**Results for films with (100) faces: work function, density of states near the Fermi level and mean nearest-neighbour distance**

This table collects our r2SCAN results for the work function, density of states near the Fermi level and mean nearest-neighbour distance of 15 films with (100) faces. We run all calculations in the unnamed code.

\begin{tabular}{lrrrrr}
\hline
crystal & crystal structure & film & work function (eV) & DOS within 0.2 eV of the Fermi level (states/eV per atom) & mean nearest-neighbour distance (Å) \\
\hline
TiWO4(100) & I-4m2 & 5.8 Å & 4.49 & 0.5 & 1.85 \\
LiTiO2(100) & I4\_1/amd & 6.1 Å & 2.15 & 0.2 & 1.97 \\
NiSi(100) & Pnma & 5.2 Å & 5.02 & 0.7 & 2.26 \\
ThNi2P2(100) & P4/nmm & 6.1 Å & 4.00 & 0.6 & 2.38 \\
VNi3(100) & I4/mmm & 7.1 Å & 4.80 & 1.2 & 2.40 \\
YNi2Ge2(100) & I4/mmm & 8.1 Å & 4.27 & 0.6 & 2.43 \\
Ti2NiIrGe2(100) & Pmn2\_1 & 3.9 Å & 4.55 & 0.8 & 2.43 \\
Ta2Ni3(100) & P4/nmm & 6.3 Å & 4.21 & 1.0 & 2.47 \\
Al3CoRu2(100) & Cmmm & 8.3 Å & 4.76 & 0.7 & 2.52 \\
CaNiGe(100) & P4/nmm & 12.4 Å & 3.26 & 0.7 & 2.53 \\
Al2InCu3(100) & – & 11 Å, In at the surface & 4.21 & 0.3 & 2.55 \\
Sc2AlSi2(100) & P4/mbm & 13.1 Å & 3.58 & 0.4 & 2.55 \\
ZrHf2NbSi4(100) & – & 11 Å, Nb at the surface & 4.02 & 0.5 & 2.61 \\
NbW8(100) & I4/mmm & 19.0 Å & 4.36 & 0.6 & 2.69 \\
ZrAl3(100) & I4/mmm & 6.0 Å & 4.37 & 0.6 & 2.83 \\
\hline
\end{tabular}

- Of all entries, ZrAl3(100) shows the largest mean nearest-neighbour distance (2.83 Å) and TiWO4(100) the smallest mean nearest-neighbour distance (1.85 Å).
- We find no clear link between work function and mean nearest-neighbour distance here.
- The work function of TiWO4(100) is 4.49 eV and that of Ti2NiIrGe2(100) is 4.55 eV, almost the same, yet the mean nearest-neighbour distance differs clearly, 1.85 Å against 2.43 Å.